# Density of states near the Fermi level and surface energy across a set of films with (010) faces

The table summarizes PBEsol results from GPAW for the density of states near the Fermi level and surface energy of 18 films with (010) faces.

| crystal | crystal structure | film | DOS within 0.2 eV of the Fermi level (states/eV per atom) | surface energy (J/m²) |
|---|---|---|---|---|
| GaAlSb2(010) | Cm | 11.0 Å | 0.4 | 0.44 |
| WMoSi4(010) | P2_1/m | 6.8 Å | 0.6 | 2.46 |
| NiPtGe2(010) | Pmc2_1 | 17.9 Å | 0.4 | 1.92 |
| Ta3CN2(010) | Imm2 | 4.5 Å | 1.0 | 3.85 |
| TiGe2(010) | Fddd | 8.5 Å | 0.5 | 1.55 |
| Nb2GeS(010) | Imm2 | 6.9 Å | 0.5 | 2.43 |
| MnW(010) | Cmm2 | 4.2 Å | 1.3 | 3.19 |
| NbWMo2(010) | Cmmm | 4.5 Å | 0.9 | 3.00 |
| CoNiCu(010) | Imm2 | 7.0 Å | 1.2 | 2.42 |
| Hf3Ti2C5(010) | Immm | 9.0 Å | 0.2 | 1.86 |
| LuYInNi2(010) | Amm2 | 7.7 Å | 0.8 | 1.56 |
| Ba2SrSi6(010) | C2/m | 8.0 Å | 0.3 | 0.63 |
| TaWMo2Si8(010) | Cmm2 | 3.9 Å | 1.1 | 2.52 |
| Hf2CN(010) | Pmmn | 6.8 Å | 0.2 | 1.83 |
| TiPdSi2(010) | Pmc2_1 | 9.5 Å | 0.6 | 1.54 |
| W3Mo(010) | P2_1/m | 4.4 Å | 1.0 | 3.32 |
| MgIn2Sb(010) | Cm | 6.2 Å | 0.4 | 0.48 |
| MoCS(010) | Cmc2_1 | 10.1 Å | 0.3 | -0.04 |

Although Nb2GeS(010) and CoNiCu(010) are almost identical in surface energy (2.43 J/m² versus 2.42 J/m²), they differ noticeably in density of states near the Fermi level (0.5 states/eV per atom versus 1.2 states/eV per atom). There is a general trend for the density of states near the Fermi level to be higher where the surface energy is higher. NiPtGe2(010) does not fit this tendency: its surface energy is higher than that of TiPdSi2(010) (1.92 J/m² against 1.54 J/m²), yet its density of states near the Fermi level is lower (0.4 states/eV per atom against 0.6 states/eV per atom).